### Formation energy and volume per atom of crystals that contain tin

Table 1 gives calculated values of formation energy and volume per atom for 17 crystals that contain tin. The calculations used PBE and were run in GPAW. The mean atomic mass is not a calculated result. It follows directly from the chemical formula.

```
crystal         structure  formation energy (eV/atom)  volume per atom (Å³)  mean atomic mass (u)
Ag2PdSn                Pm                       −0.17                  18.2                 110.2
CaZrIn3Sn3           P4mm                       −0.25                  25.1                 104.0
Nb5Sn3             I4/mcm                       −0.07                  19.7                 102.6
Sn3PbSeS3          P4/mmm                       −0.42                  26.2                  92.3
TiRuSn           P6_3/mmc                       −0.35                  16.9                  89.2
SiGeSn2              Imm2                        0.11                  28.8                  84.5
ZrTi3Ni4Sn4         P-43m                       −0.57                  18.0                  78.7
Sn2NCl               R-3m                        0.04                  20.9                  71.7
Si3Ge5Sn2             R3m                        0.09                  25.1                  68.5
Ca2Sn        antifluorite                       −0.62                  36.1                  66.3
GeSn3C4                Pm                        0.75                  15.9                  59.6
SiGe3Sn2N8             Pm                        0.03                  13.7                  42.5
SiGe3Sn2N8           R-3m                        0.01                  11.0                  42.5
SrCaTiSnO6            I-4                       −2.64                  12.6                  39.0
Si5Ge2SnC4           Pmm2                        0.32                  14.6                  37.7
SnSiO4             I4_1/a                       −1.96                  10.1                  35.1
Si2GeSnO8            Pmmm                       −1.92                   9.7                  31.3
```

At 0.75 eV/atom, the formation energy of GeSn3C4 is the highest in the set. At −2.64 eV/atom, that of SrCaTiSnO6 is the lowest. Knowing the volume per atom of a crystal in this table says little about its formation energy. Averaged over the 3 crystals that contain oxygen, the formation energy is −2.17 eV/atom. For the rest of the table the mean is −0.08 eV/atom.